### Calculated change in volume per atom and distance to the site's neighbours for point defects in crystals that contain indium

Below you find the change in volume per atom and distance to the site's neighbours of 10 point defects in crystals that contain indium. None of these values were measured. They were calculated with PBE+D3(BJ) in GPAW.

```
crystal      crystal structure                                            defect  change in volume (%)  mean distance to neighbours (Å)
Ga3InTe2Se2               P3m1                                            25% As                 -1.87                           2.4702
Ga3InSe2S2                P3m1                        Fe-doped, cell of 32 atoms                 -0.96                           2.4498
Ga3InTeSe3                P3m1                                          16.7% Bi                  2.03                           2.8246
In8Te3Se3S2               P3m1                                          4.17% Si                 -0.58                           2.4205
GaInSeS                   P3m1                        Br-doped, cell of 32 atoms                  1.26                           2.8352
In4Te2SeS                 P3m1                         P-doped, cell of 32 atoms                 -1.59                           2.5466
GaInSe2                 P6_3mc  25% Br, −1.5% biaxial strain in the (0001) plane                  0.57                           2.7828
InSe                       R3m                        Ga-doped, cell of 28 atoms                 -1.09                           2.5309
Ga3InSe4                  P3m1                        Bi-doped, cell of 32 atoms                  1.19                           2.6830
In4TeSe2S                 P3m1                                            25% As                 -0.61                           2.6210
```

Which crystal has the largest change in volume per atom? The answer is Ga3InTeSe3 with 16.7% Bi, with 2.03 %. The smallest change in volume per atom is found for Ga3InTe2Se2 with 25% As, with -1.87 %. A pattern appears when we sort by distance to the site's neighbours. As the distance to the site's neighbours becomes larger, the change in volume per atom mostly becomes larger. Some crystals may break the pattern. Take P-doped In4Te2SeS and In8Te3Se3S2 with 4.17% Si as a counterexample. Their distance to the site's neighbours values are 2.5466 Å and 2.4205 Å. Their change in volume per atom values are -1.59 % and -0.58 %. So P-doped In4Te2SeS has the larger distance to the site's neighbours, but its change in volume per atom is smaller.